Table of films with (010) faces: surface energy and mean nearest-neighbour distance

The table lists the surface energy and mean nearest-neighbour distance of 12 films with (010) faces. All values were calculated with SevenNet-0+D3(BJ) in SevenNet 0.13.0.

```
crystal           crystal structure    film  surface energy (J/m²)  mean nearest-neighbour distance (Å)
HfO2(010)                    P2_1/c  10.4 Å                  2.773                                 2.03
Sc2GaN3(010)                   Immm   6.7 Å                  1.529                                 2.17
Sc2TiSiO7(010)                   Cm   8.8 Å                  1.468                                 1.78
TiSiO4(010)                    Cmmm   9.5 Å                  1.412                                 1.82
HfSnO4(010)                    Cmmm  13.6 Å                  1.367                                 2.03
Si2CN4(010)                  P2_1/m   5.5 Å                  1.010                                 1.49
Ta2O5(010)                     Cmmm  19.7 Å                  0.849                                 1.94
Sr2ZnBiP(010)                P2_1/m   8.9 Å                  0.823                                 2.61
Na2CeYSe4(010)                 C2/m   4.2 Å                  0.771                                 2.77
CaF2(010)                      Pnma   3.6 Å                  0.566                                 2.24
GaIn4Sb3As2(010)                 Cm   8.9 Å                  0.526                                 2.65
CsPbBr3(010)                   Pnma   4.5 Å                  0.205                                 2.97
```

At the top of the range in mean nearest-neighbour distance stands CsPbBr3(010), with 2.97 Å. At the bottom stands Si2CN4(010), with 1.49 Å. Crystals with a larger mean nearest-neighbour distance mostly have a lower surface energy. This is a tendency, not a strict rule.

HfO2(010) is an exception. Its mean nearest-neighbour distance is larger than that of Si2CN4(010) (2.03 Å against 1.49 Å). Yet its surface energy, 2.773 J/m², is higher than that of Si2CN4(010), 1.010 J/m². A further exception is given by Sc2GaN3(010) and Ta2O5(010). The mean nearest-neighbour distance of Sc2GaN3(010) is larger, 2.17 Å compared with 1.94 Å. Its surface energy, however, is higher: 1.529 J/m² for Sc2GaN3(010), 0.849 J/m² for Ta2O5(010).